Crystals that contain tin: band gaps

The following table gives calculated band gaps for 8 crystals that contain tin. The calculations used vdW-DF2 and were carried out with SIESTA 5.4.2. All calculations start from structures previously relaxed with r2SCAN+D3(BJ). Unlike the other columns, the mean atomic mass is obtained from the formula alone.

| crystal | band gap (eV) | mean atomic mass (u) |
|---|---|---|
| HfSnSeS3 (P3m1) | 0.8 | 78.7 |
| ZrSnSeS3 (P3m1) | 0.7 | 64.2 |
| Sc2CdSnO6 (P-3m1) | 0.5 | 41.7 |
| GeSnBi4Te8 (Cm) | 0.3 | 146.3 |
| TiSnSeS3 (P3m1) | 0.1 | 57.0 |
| In2CdSnO6 (P-3m1) | 0.0 | 55.7 |
| Sn4Te3Se5 (P3m1) | 0.0 | 104.4 |
| GeSnSeS3 (P3m1) | 0.0 | 61.1 |

The band gap rises steadily down the group in the series TiSnSeS3 0.1 eV, ZrSnSeS3 0.7 eV, HfSnSeS3 0.8 eV. No systematic connection between the mean atomic mass and the band gap is apparent in these data.